Crystals of space group Pm that contain silicon and their calculated densities of states near the Fermi level

The table lists the densities of states near the Fermi level of 9 crystals of space group Pm that contain silicon, calculated with r2SCAN+rVV10 in VASP. Before these calculations, all structures were relaxed with PBE. The column for mean atomic mass is derived from the formula and does not depend on the calculations.

| crystal | mean atomic mass (u) | DOS within 0.2 eV of the Fermi level (states/eV per atom) |
|---|---|---|
| Ti3VSi4 | 38.4 | 0.51 |
| ZrTi2WSi4 | 60.4 | 0.49 |
| Ti3NbSi4 | 43.6 | 0.46 |
| Ti3TaSi4 | 54.6 | 0.46 |
| TiNiMo2Si4 | 51.4 | 0.45 |
| Ti2PtIrSi4 | 74.4 | 0.41 |
| Ni2Pd2Si3Ge | 60.9 | 0.32 |
| Ni2PdIrSi4 | 66.0 | 0.24 |
| Pd2Ir2Si3Ge | 94.3 | 0.21 |

- Ti3VSi4 has the highest density of states near the Fermi level in the table (0.51 states/eV per atom), and Pd2Ir2Si3Ge the lowest density of states near the Fermi level (0.21 states/eV per atom).
- For the majority of entries, a higher density of states near the Fermi level is accompanied by a lower mean atomic mass.
- Comparing ZrTi2WSi4 with TiNiMo2Si4 gives a counterexample. The density of states near the Fermi level of ZrTi2WSi4 (0.49 states/eV per atom) exceeds that of TiNiMo2Si4 (0.45 states/eV per atom), while the mean atomic mass of ZrTi2WSi4 (60.4 u) is higher than that of TiNiMo2Si4 (51.4 u).
- The mean density of states near the Fermi level is 0.46 states/eV per atom among the 6 crystals that contain titanium and 0.26 states/eV per atom among the remainder.

Not all of these crystals are necessarily accessible. Calculations of this kind do not decide the question, and some crystals exist only on paper.